**The formation energy, density and mean nearest-neighbour distance of crystals of three elements**

Here we turn to 9 crystals of three elements. Their formation energy, density and mean nearest-neighbour distance, as calculated with PBE in GPAW 26.7.0, are listed in the table that follows. The mean atomic mass listed in the table follows from the formula of each crystal and does not depend on the calculations.

| crystal | mean atomic mass (u) | formation energy (eV/atom) | density (g/cm³) | mean nearest-neighbour distance (Å) |
|---|---|---|---|---|
| K3ScI6 (Fm-3m) | 92.4 | -1.4539 | 3.2 | 3.2328 |
| CaInAs (P-62m) | 76.6 | -0.5697 | 4.9 | 3.0481 |
| Sn4SeS3 (Pm-3m) | 81.2 | -0.3956 | 5.3 | 2.9453 |
| Rb2ClF (Pma2) | 56.3 | -2.2420 | 2.8 | 2.8559 |
| Si3Ge8Pb3 (Cm) | 91.9 | 0.1699 | 5.8 | 2.5168 |
| CaPd2P2 (I4/mmm) | 63.0 | -0.8474 | 6.1 | 2.5033 |
| Pd3IrSi4 (P4mm) | 78.0 | -0.5013 | 9.0 | 2.4668 |
| Zr2TiC3 (P-3m1) | 44.4 | -0.8773 | 6.1 | 2.2800 |
| Cs2GeF6 (Fm-3m) | 50.3 | -2.7704 | 3.9 | 2.1603 |

In the table, K3ScI6 has the largest mean nearest-neighbour distance and Cs2GeF6 the smallest, with values of 3.2328 Å and 2.1603 Å respectively. On the whole, crystals with a higher mean atomic mass also tend to have a larger mean nearest-neighbour distance, although the trend is not without exceptions. The tendency does not hold for Si3Ge8Pb3 and CaInAs. With a higher mean atomic mass (91.9 u against 76.6 u), Si3Ge8Pb3 still has a smaller mean nearest-neighbour distance (2.5168 Å against 3.0481 Å). With 92.4 u and 91.9 u, K3ScI6 and Si3Ge8Pb3 hardly differ in mean atomic mass, and yet the mean nearest-neighbour distance of K3ScI6, 3.2328 Å, is clearly distinct from that of Si3Ge8Pb3, 2.5168 Å.